The lattice parameter c and mean nearest-neighbour distance shown in the table for 16 crystals of space group P2/c that contain oxygen are not measured but computed, using MACE-MPA-0 as implemented in MACE. While the other values are calculated, the mean atomic mass simply follows from the chemical formula of each crystal.

| crystal | c (Å) | mean atomic mass (u) | mean nearest-neighbour distance (Å) |
|---|---|---|---|
| ZrSiO4 | 5.523 | 30.6 | 1.81 |
| ZnMoO4 | 5.006 | 37.6 | 1.89 |
| MnMoO4 | 5.119 | 35.8 | 1.91 |
| TaAlO4 | 4.921 | 45.3 | 1.92 |
| MgWO4 | 5.072 | 45.4 | 1.92 |
| GeSnO4 | 5.039 | 42.6 | 1.93 |
| Co2CuPtO4 | 4.927 | 55.1 | 1.94 |
| ZnTeO4 | 5.123 | 42.8 | 1.94 |
| TaGaO4 | 5.012 | 52.4 | 1.95 |
| NbFeO4 | 5.076 | 35.5 | 1.96 |
| TaInO4 | 5.221 | 60.0 | 1.98 |
| LuNbO4 | 5.290 | 55.3 | 1.98 |
| DyTaO4 | 5.351 | 67.9 | 1.99 |
| YNbO4 | 5.392 | 41.0 | 1.99 |
| LaTaO4 | 5.496 | 64.0 | 2.02 |
| NbBiO4 | 5.451 | 61.0 | 2.02 |

On the whole, the mean nearest-neighbour distance and the mean atomic mass rise together: where the mean nearest-neighbour distance is larger, the mean atomic mass is mostly higher too, with some exceptions. A counterexample is provided by YNbO4, whose mean nearest-neighbour distance of 1.99 Å is larger than the 1.94 Å of Co2CuPtO4, while its mean atomic mass (41.0 u) is nevertheless lower than the 55.1 u of Co2CuPtO4. A clear group trend appears in TaAlO4 1.92 Å, TaGaO4 1.95 Å, TaInO4 1.98 Å: as one element is exchanged for its heavier neighbour in the same group, the mean nearest-neighbour distance grows at every step.